## Data brief: mean nearest-neighbour distance, surface energy and density of states near the Fermi level of films with (11-20) faces

For 9 films with (11-20) faces, the mean nearest-neighbour distance, surface energy and density of states near the Fermi level were calculated with LDA using VASP. The results are tabulated below.

| crystal | crystal structure | film | mean nearest-neighbour distance (Å) | surface energy (J/m²) | DOS within 0.2 eV of the Fermi level (states/eV per atom) |
|---|---|---|---|---|---|
| ZrMoCN(11-20) | P3m1 | 4.5 Å | 1.99 | 3.036 | 0.88 |
| NbAlN2(11-20) | R-3m | 7.2 Å | 2.00 | 3.249 | 0.34 |
| MgTiB4(11-20) | P6/mmm | 4.5 Å | 1.89 | 3.709 | 0.51 |
| ZnGaNiBi(11-20) | P3m1 | 4.1 Å | 2.38 | 0.864 | 0.67 |
| PtBi(11-20) | NiAs type | 6.5 Å | 2.75 | 0.939 | 0.55 |
| Al6NiRu(11-20) | P-6m2 | 10.4 Å | 2.43 | 1.377 | 0.31 |
| InNiCu(11-20) | P3m1 | 4.2 Å | 2.49 | 1.340 | 0.69 |
| NiPt(11-20) | R-3m | 5.3 Å | 2.47 | 2.594 | 1.93 |
| ZnCu3(11-20) | R-3m | 7.6 Å | 2.43 | 1.794 | 0.29 |

The largest mean nearest-neighbour distance in the table belonged to PtBi(11-20) (2.75 Å), the smallest to MgTiB4(11-20) (1.89 Å). The mean nearest-neighbour distance mostly fell as the surface energy rose across the table. An exception appeared between NiPt(11-20) and ZnGaNiBi(11-20). The surface energy was 2.594 J/m² for NiPt(11-20) and 0.864 J/m² for ZnGaNiBi(11-20), but the mean nearest-neighbour distance was 2.47 Å and 2.38 Å, so the mean nearest-neighbour distance of NiPt(11-20) was larger.